# Computed ionisation energy, minimum direct gap and electron affinity for films that contain gallium

We calculate the ionisation energy, minimum direct gap and electron affinity of 8 films that contain gallium with AM05, using SIESTA 5.4.2, and collect the results in the table below. All crystal structures are relaxed beforehand with PBEsol.

```json
[
  {"crystal": "GaInSb2(11-20)", "crystal structure": "P3m1", "film": "6.7 Å", "ionisation energy (eV)": 4.747, "minimum direct gap (eV)": 0.984, "electron affinity (eV)": 4.2},
  {"crystal": "GaIn2As3(100)", "crystal structure": "Imm2", "film": "6.3 Å", "ionisation energy (eV)": 4.814, "minimum direct gap (eV)": 0.872, "electron affinity (eV)": 4.4},
  {"crystal": "GaCuTeS(11-20)", "crystal structure": "R3m", "film": "7.9 Å", "ionisation energy (eV)": 4.688, "minimum direct gap (eV)": 1.204, "electron affinity (eV)": 3.9},
  {"crystal": "Al2GaP2N(100)", "crystal structure": "Imm2", "film": "3.6 Å", "ionisation energy (eV)": 5.263, "minimum direct gap (eV)": 1.282, "electron affinity (eV)": 4.0},
  {"crystal": "GaInSbAs(11-20)", "crystal structure": "P3m1", "film": "8.6 Å", "ionisation energy (eV)": 4.710, "minimum direct gap (eV)": 1.105, "electron affinity (eV)": 3.6},
  {"crystal": "GaInS3(010)", "crystal structure": "Cc", "film": "13.3 Å", "ionisation energy (eV)": 5.786, "minimum direct gap (eV)": 1.617, "electron affinity (eV)": 4.2},
  {"crystal": "Ga2O3(0001)", "crystal structure": "R-3c", "film": "4.5 Å", "ionisation energy (eV)": 6.128, "minimum direct gap (eV)": 2.523, "electron affinity (eV)": 3.6},
  {"crystal": "GaIn2Sb3(11-20)", "crystal structure": "P3m1", "film": "6.8 Å", "ionisation energy (eV)": 4.455, "minimum direct gap (eV)": 0.556, "electron affinity (eV)": 4.3}
]
```

With 6.128 eV, Ga2O3(0001) tops the table in ionisation energy, and GaIn2Sb3(11-20) comes last with 4.455 eV. The minimum direct gap and the ionisation energy follow a common tendency, with a larger minimum direct gap generally going with a higher ionisation energy.

The tendency does not hold for GaCuTeS(11-20) and GaIn2As3(100). With a minimum direct gap of 1.204 eV, GaCuTeS(11-20) exceeds GaIn2As3(100) (0.872 eV) in this respect, but its ionisation energy of 4.688 eV is lower than that of GaIn2As3(100), which is 4.814 eV. Crystals that contain antimony, 3 in number, reach a mean ionisation energy of 4.637 eV, while the others reach 5.336 eV.